This table covers densities of states near the Fermi level for 7 crystals that contain yttrium. The numbers come from calculations. They were run in GPAW with PBE. These calculations used fixed structures. They had been relaxed earlier with r2SCAN. The mean atomic mass is known from the formula alone. The calculations do not produce it.

| crystal | structure | mean atomic mass (u) | DOS within 0.2 eV of the Fermi level (states/eV per atom) |
|---|---|---|---|
| YAl2Si2 | P-3m1 | 39.8 | 0.33 |
| YScAl2As4 | I4/mmm | 60.9 | 0.27 |
| YSe | rock salt | 83.9 | 0.50 |
| YIr2 | cubic Laves | 157.8 | 0.61 |
| YSn2 | cubic Laves | 108.8 | 0.89 |
| YB6 | Pm-3m | 22.0 | 0.12 |
| YAl2 | cubic Laves | 47.6 | 0.59 |

The top value of the density of states near the Fermi level belongs to YSn2: 0.89 states/eV per atom. The bottom value belongs to YB6: 0.12 states/eV per atom. Compare the density of states near the Fermi level with the mean atomic mass. Crystals with a higher density of states near the Fermi level mostly have a higher mean atomic mass too. This is a tendency, not a rule. Not every pair fits. YAl2Si2 has the higher density of states near the Fermi level, 0.33 states/eV per atom compared with 0.27 states/eV per atom for YScAl2As4. Its mean atomic mass, 39.8 u, is lower than the 60.9 u of YScAl2As4.